Point defects in crystals that contain tin: distance to the site's neighbours and maximum atomic spin moment

Tabulated are calculated distance to the site's neighbours and maximum atomic spin moment (r2SCAN, the unnamed code) for 13 point defects in crystals that contain tin.

```
crystal,crystal structure,defect,mean distance to neighbours (Å),max. spin moment of an atom (μB)
Au5Sn,R32,"Mn-doped, cell of 24 atoms",2.92,4.4
Sn,diamond,6.25% Fe,2.66,3.4
Cu2ZnSnSe4,I-4,20% Cr,2.41,2.9
Nb2FePtSn2,I-42d,"Tl-doped, cell of 24 atoms",2.91,1.4
ZnAg2SnS4,I-42m,"V-doped, cell of 32 atoms",2.24,1.1
MgGeSnO5,Amm2,"N-doped, cell of 48 atoms",2.03,0.7
Ca2SnO4,Pbam,"As-doped, cell of 28 atoms",2.65,0.5
Si3SnO8,Immm,"Ag-doped, cell of 48 atoms",2.02,0.4
PtSn3SeS7,R3m,"P-doped, cell of 48 atoms",2.59,0.4
KSn2Cl5,I4/mcm,25% In,2.57,0.3
CaSnO3,R-3,25% Ga,2.03,0.2
Sn2O3,–,"Sb-doped, sheet, cell of 30 atoms",2.13,0.2
MgSnO3,R-3,25% Al,1.94,0.2
```

- A larger distance to the site's neighbours tends to go with a larger maximum atomic spin moment.
- The trend does not hold for KSn2Cl5 with 25% In and N-doped MgGeSnO5: with a larger distance to the site's neighbours (2.57 Å against 2.03 Å), KSn2Cl5 with 25% In has a smaller maximum atomic spin moment (0.3 μB against 0.7 μB).
- Sn with 6.25% Fe and As-doped Ca2SnO4 match closely in distance to the site's neighbours, at 2.66 Å and 2.65 Å, yet their maximum atomic spin moments are 3.4 μB and 0.5 μB.
- The mean maximum atomic spin moment is 0.4 μB for the 6 crystals that contain oxygen and 2.0 μB for all others.